# Young's modulus, mean nearest-neighbour distance and bulk modulus for a set of crystals of space group Cm

This section reports the Young's modulus, mean nearest-neighbour distance and bulk modulus of 9 crystals of space group Cm. The values were computed at the MACE-MPA-0 level using MACE.

| crystal | Young's modulus (GPa) | mean nearest-neighbour distance (Å) | bulk modulus (GPa) |
|---|---|---|---|
| Al8In2Sb4AsP5 | 77.8 | 2.4618 | 67.88 |
| In2SiGeO7 | 137.2 | 1.7740 | 129.20 |
| Ni3Au2Sb2 | 80.1 | 2.5864 | 101.44 |
| Co8Si7Ge | 215.2 | 2.2870 | 177.13 |
| AlGaIn2AsP3 | 89.1 | 2.4575 | 74.99 |
| Cu2HgSnSe3S | 48.0 | 2.4224 | 51.60 |
| Co2NiCu | 232.1 | 2.4658 | 187.56 |
| Nb3Co3Ni5 | 254.5 | 2.5643 | 223.66 |
| Ta3Nb2VN3 | 272.1 | 2.1136 | 274.13 |

The Young's modulus and the mean nearest-neighbour distance appear to vary independently of each other within this set. The mean nearest-neighbour distance ranges from 1.7740 Å for In2SiGeO7 to 2.5864 Å for Ni3Au2Sb2. Calculations of this kind do not show whether all of these crystals can be made. Some of them exist only on paper.